This report covers 11 crystals of space group R-3m. Their density of states near the Fermi level, volume per atom and density were obtained from rev-vdW-DF2 calculations carried out in Quantum ESPRESSO 7.5 and are given in the following table.

\begin{tabular}{lrrr}
\hline
crystal & DOS within 0.2 eV of the Fermi level (states/eV per atom) & volume per atom (Å³) & density (g/cm³) \\
\hline
ScCl & 1.823 & 23.0 & 2.91 \\
LaCl & 1.717 & 32.5 & 4.46 \\
YCl & 1.662 & 27.5 & 3.75 \\
PdBr2 & 1.660 & 23.9 & 6.16 \\
CrAlC & 0.800 & 10.4 & 4.84 \\
CrPC & 0.671 & 10.9 & 4.82 \\
PtSbTe3 & 0.549 & 27.4 & 8.48 \\
TaSe2 & 0.548 & 22.3 & 8.41 \\
TaS2 & 0.499 & 19.6 & 6.91 \\
PtTe & 0.491 & 23.2 & 11.53 \\
Pt3Te4 & 0.344 & 23.9 & 10.85 \\
\hline
\end{tabular}

Crystals with a higher density tend to have a lower density of states near the Fermi level, although the relation is not strict. This does not hold for PdBr2 and CrPC. The density is 6.16 g/cm³ for PdBr2 and 4.82 g/cm³ for CrPC, while the density of states near the Fermi level is 1.660 states/eV per atom and 0.671 states/eV per atom, so the density of states near the Fermi level of PdBr2 is higher. Another exception concerns PtSbTe3 and TaS2. With a density of 8.48 g/cm³, PtSbTe3 exceeds TaS2 (6.91 g/cm³) in this respect, but its density of states near the Fermi level (0.549 states/eV per atom) is higher than that of TaS2 (0.499 states/eV per atom). The values of density are bounded by those of PtTe and ScCl, at 11.53 g/cm³ and 2.91 g/cm³ respectively. For the series ScCl 2.91 g/cm³, YCl 3.75 g/cm³, LaCl 4.46 g/cm³, which changes one element down a group, the density grows at each step without interruption.